Listed below are 10 crystals of four elements together with their effective electron mass and density. The values come from optPBE-vdW calculations performed in VASP.

<table>
<tr><th>crystal</th><th>structure</th><th>electron mass (mₑ)</th><th>density (g/cm³)</th></tr>
<tr><td>SiBPN4</td><td>R3</td><td>1.63</td><td>2.50</td></tr>
<tr><td>LaGaAu2O4</td><td>C2/m</td><td>0.33</td><td>8.54</td></tr>
<tr><td>LaScAu2O4</td><td>C2/m</td><td>0.49</td><td>7.86</td></tr>
<tr><td>MgBe4CdTe6</td><td>P3</td><td>0.64</td><td>4.83</td></tr>
<tr><td>LaInAu2O4</td><td>C2/m</td><td>0.43</td><td>8.33</td></tr>
<tr><td>Ba2ScBiO6</td><td>R-3</td><td>0.55</td><td>6.81</td></tr>
<tr><td>Zn2GaAgSe4</td><td>I-42m</td><td>0.06</td><td>5.19</td></tr>
<tr><td>Mg2ZnCdO4</td><td>P3m1</td><td>0.26</td><td>4.50</td></tr>
<tr><td>B3SbAsP</td><td>Cm</td><td>0.31</td><td>4.90</td></tr>
<tr><td>Y3AgAs2Te2</td><td>P-4m2</td><td>1.00</td><td>5.02</td></tr>
</table>

The effective electron mass is largest for SiBPN4 and smallest for Zn2GaAgSe4, with values of 1.63 mₑ and 0.06 mₑ respectively. Comparing the density with the effective electron mass across the table reveals no consistent pattern.